## Band gap and ionisation energy for films that contain germanium

Below are the band gap and ionisation energy of 6 films that contain germanium, each obtained from an r2SCAN calculation in GPAW 26.7.0.

| crystal | crystal structure | film | band gap (eV) | ionisation energy (eV) |
|---|---|---|---|---|
| Ge3Sn(11-20) | R3m | 8.3 Å, H-capped | 1.0 | 4.57 |
| GeO2(0001) | P3_221 | 5.7 Å | 2.7 | 8.47 |
| SiGe5(100) | I-4m2 | 8.0 Å, H-capped | 1.4 | 4.59 |
| SiGe(11-20) | P-6m2 | 5.9 Å, H-capped | 2.2 | 5.23 |
| Si3Ge(100) | Pmn2_1 | 5.9 Å, H-capped | 2.4 | 5.31 |
| SiGe2(101) | I4_1/amd | 7.7 Å, H-capped | 1.5 | 4.69 |

The two orders, by the ionisation energy and by the band gap, are identical. Range of the band gap: from 1.0 eV for Ge3Sn(11-20) to 2.7 eV for GeO2(0001).